**The substitution energy, change in volume per atom and distance to the site's neighbours of germanium-doped crystals**

This table holds calculated values of the substitution energy, change in volume per atom and distance to the site's neighbours for 11 germanium-doped crystals, obtained with r2SCAN+D3(BJ) in the unnamed plane-wave code.

| crystal | crystal structure | defect | substitution energy (eV) | change in volume (%) | mean distance to neighbours (Å) |
|---|---|---|---|---|---|
| AlP | NiAs type | Ge-doped, cell of 72 atoms | 1.6 | 0.3 | 2.5316 |
| GaIn3Se3S | P3m1 | Ge-doped, cell of 32 atoms | 1.7 | 0.7 | 2.6103 |
| CdCu2SiS4 | Pmn2_1 | Ge-doped, cell of 32 atoms | 1.0 | 0.9 | 2.2312 |
| GaBiTeO6 | P312 | Ge-doped, cell of 54 atoms | 2.4 | 0.7 | 1.9009 |
| HfS3 | P2_1/m | Ge-doped, cell of 32 atoms | 4.7 | 0.8 | 2.7993 |
| LiNbO3 | R3c | Ge-doped, cell of 40 atoms | 6.8 | -1.7 | 1.9085 |
| GaCd2AgTe4 | I-42m | Ge-doped, cell of 32 atoms | 1.5 | 0.9 | 2.7341 |
| NaAlO2 | R-3m | Ge-doped, cell of 64 atoms | 6.7 | 1.5 | 2.0498 |
| SnS2 | CdI2 type | Ge-doped, cell of 27 atoms | 0.9 | -1.4 | 2.4458 |
| Bi4Se3 | R-3m | Ge-doped, cell of 28 atoms | 0.5 | -1.5 | 2.9322 |
| GaIn3Te2Se2 | P3m1 | Ge-doped, cell of 32 atoms | 1.5 | -0.6 | 2.7315 |

The change in volume per atom is largest for Ge-doped NaAlO2, at 1.5 %, and smallest for Ge-doped LiNbO3, at -1.7 %. Across the table, the change in volume per atom gives no clear indication of the substitution energy. All defects here carry no charge. Their energies assume exchange of atoms with the pure elements.